Table of minimum direct gap and electron affinity for films that contain nickel

Listed below are the minimum direct gap and electron affinity of 11 films that contain nickel. The numbers come from calculations with PBEsol as the method and Quantum ESPRESSO as the code.

| crystal | crystal structure | film | minimum direct gap (eV) | electron affinity (eV) |
|---|---|---|---|---|
| SrNiO3(10-10) | P6_3mc | 18.5 Å | 1.349 | 3.081 |
| CaZrNi2Sb2(11-20) | R3m | 4.3 Å | 0.403 | 3.166 |
| BaTiNi2Sb2(11-20) | R3m | 4.3 Å | 0.409 | 3.168 |
| Sc2Ni2SnTe(11-20) | R3m | 4.3 Å | 0.266 | 3.591 |
| Mg3NiC4(010) | Immm | 8.6 Å | 0.538 | 3.663 |
| HfNiSi(110) | half-Heusler | 4.0 Å | 0.243 | 3.774 |
| Hf2NiPtSn2(11-20) | R3m | 4.4 Å | 0.328 | 3.948 |
| NiPtTe2(11-20) | R3m | 3.9 Å | 0.232 | 4.814 |
| NiS2(110) | Pa-3 | 3.9 Å | 0.183 | 5.314 |
| Cs2NiF6(110) | Fm-3m | 6.2 Å | 1.787 | 5.530 |
| CsRbNiF6(110) | F-43m | 9.2 Å | 1.523 | 6.017 |

The electron affinity and the minimum direct gap show no clear relation in this table. No crystal here exceeds CsRbNiF6(110) in electron affinity, which reaches 6.017 eV, and none falls below SrNiO3(10-10), which comes to 3.081 eV.